The table lists the maximum zone-centre phonon frequency without LO shift, density, minimum optical phonon frequency and volume per atom of 9 crystals that contain zinc. All values were calculated with PBE+D3(BJ) in VASP.

```
crystal,structure,"max. phonon at Γ, no LO shift (cm⁻¹)",density (g/cm³),min. optical phonon at Γ (cm⁻¹),volume per atom (Å³)
ZnPb3O4,P4mm,476.5,8.486,28.65,18.4
ZnCdSeS,P3m1,277.9,5.044,41.39,23.8
MgZnO2,P3m1,533.2,4.215,128.89,12.0
Zn2BrN,P3m1,585.5,5.258,66.42,17.7
ZnCl2,Pna2_1,303.5,3.066,34.29,24.6
ZnBr2,R-3m,194.1,4.951,72.47,25.2
ZnSnO2,P3m1,479.8,5.844,52.41,15.4
MgZnH4O4,P2/m,3719.9,3.268,147.59,8.0
ZnPbTeSe,Pmm2,203.9,6.825,-80.69,29.1
```

A larger volume per atom usually goes with a lower maximum zone-centre phonon frequency without LO shift in this table. The trend fails for Zn2BrN against MgZnO2. Volume per atom: 17.7 Å³ and 12.0 Å³. Maximum zone-centre phonon frequency without LO shift: 585.5 cm⁻¹ and 533.2 cm⁻¹. The maximum zone-centre phonon frequency without LO shift of Zn2BrN is higher despite the larger volume per atom. The volume per atom spans from 8.0 Å³ for MgZnH4O4 to 29.1 Å³ for ZnPbTeSe.

The minus sign on a frequency marks it as imaginary. One imaginary frequency is enough to show that the structure is unstable in this form.